# Films with (010) faces: calculated mean nearest-neighbour distance and minimum direct gap

We calculated the mean nearest-neighbour distance and minimum direct gap of 14 films with (010) faces with PBEsol, using Quantum ESPRESSO 7.5, and the results are collected in the following table.

| crystal | crystal structure | film | mean nearest-neighbour distance (Å) | minimum direct gap (eV) |
|---|---|---|---|---|
| SiO2(010) | Pna2_1 | 7.1 Å | 1.5846 | 3.645 |
| SiGeO4(010) | P2_1/c | 6.5 Å | 1.7594 | 3.070 |
| TiO2(010) | Pnma | 5.6 Å | 1.8071 | 3.532 |
| BaCSNCl(010) | P2_1/m | 9.1 Å | 1.9506 | 4.010 |
| In2CuAuO4(010) | C2/m | 5.0 Å | 1.9611 | 0.362 |
| YTaO4(010) | P2/c | 16.3 Å | 1.9647 | 4.217 |
| Zn2NCl(010) | Pna2_1 | 10.9 Å | 1.9738 | 2.301 |
| ZrTiPb2O6(010) | Amm2 | 4.0 Å | 1.9791 | 1.361 |
| Li2HfO3(010) | C2/c | 4.5 Å | 2.0250 | 2.196 |
| AgPS3(010) | C2/m | 10.1 Å | 2.1203 | 1.630 |
| SrCa3O4(010) | C2/m | 6.9 Å | 2.2328 | 2.201 |
| Y2Sc2InN5(010) | Immm | 7.0 Å | 2.2554 | 0.786 |
| CsInTe3(010) | P2_1/c | 6.6 Å | 2.9755 | 1.671 |
| Ba2Sn(010) | Pnma | 11.1 Å | 3.4227 | 0.230 |

The data indicate an inverse tendency: where the minimum direct gap is larger, the mean nearest-neighbour distance is mostly smaller. Not all crystals follow this pattern. The minimum direct gap is larger for SrCa3O4(010) (2.201 eV) than for In2CuAuO4(010) (0.362 eV), whereas the mean nearest-neighbour distance of SrCa3O4(010) (2.2328 Å) is larger than that of In2CuAuO4(010) (1.9611 Å). The minimum direct gap ranges from 0.230 eV for Ba2Sn(010) to 4.217 eV for YTaO4(010).